Here we compare 6 iodine-doped crystals in terms of their gap between filled and empty levels and maximum atomic spin moment. The values were computed with r2SCAN+D3(BJ), using VASP.

| crystal | crystal structure | defect | gap between filled and empty levels (eV) | max. spin moment of an atom (μB) |
|---|---|---|---|---|
| BiS2 | C2/m | I-doped, cell of 36 atoms | 0.760 | 0.38 |
| Al8Se7S | Pm | I-doped, cell of 32 atoms | 0.328 | 0.06 |
| Al2TeSe | P3m1 | I-doped, cell of 32 atoms | 0.234 | 0.06 |
| MoS2 | R3m | I-doped, cell of 48 atoms | 0.000 | 0.24 |
| Ga3InS4 | P3m1 | I-doped, cell of 32 atoms | 0.000 | 0.09 |
| GaInSeS | R3m | I-doped, cell of 32 atoms | 0.000 | 0.08 |

The 3 crystals that contain selenium have a mean maximum atomic spin moment of 0.07 μB, the others one of 0.24 μB. In this table, the maximum atomic spin moment and the gap between filled and empty levels show no clear relation to each other.